For 6 crystals that contain zinc, we calculated the effective hole masses with GLLB-SC, using GPAW 26.7.0. The results are collected in the following table. All calculations start from structures relaxed beforehand with rev-vdW-DF2. The column with the mean atomic mass needs no calculation, since the formula alone determines it.

<table>
<tr><th>crystal</th><th>structure</th><th>mean atomic mass (u)</th><th>hole mass (mₑ)</th></tr>
<tr><td>ZnPbSe2</td><td>P3m1</td><td>107.63</td><td>0.592</td></tr>
<tr><td>ZnSnTe2</td><td>R3m</td><td>109.82</td><td>0.314</td></tr>
<tr><td>ZnSnSe2</td><td>R3m</td><td>85.51</td><td>0.479</td></tr>
<tr><td>ZnSnS2</td><td>P-6m2</td><td>62.05</td><td>0.507</td></tr>
<tr><td>ZnPbS2</td><td>P3m1</td><td>84.17</td><td>0.593</td></tr>
<tr><td>ZnPbTe2</td><td>P3m1</td><td>131.94</td><td>0.741</td></tr>
</table>

The largest effective hole mass in the table belongs to ZnPbTe2, with 0.741 mₑ, and the smallest to ZnSnTe2, with 0.314 mₑ. There is no clear connection between the effective hole mass and the mean atomic mass of these crystals. The mean effective hole mass is 0.642 mₑ for the 3 crystals that contain lead and 0.433 mₑ for all others.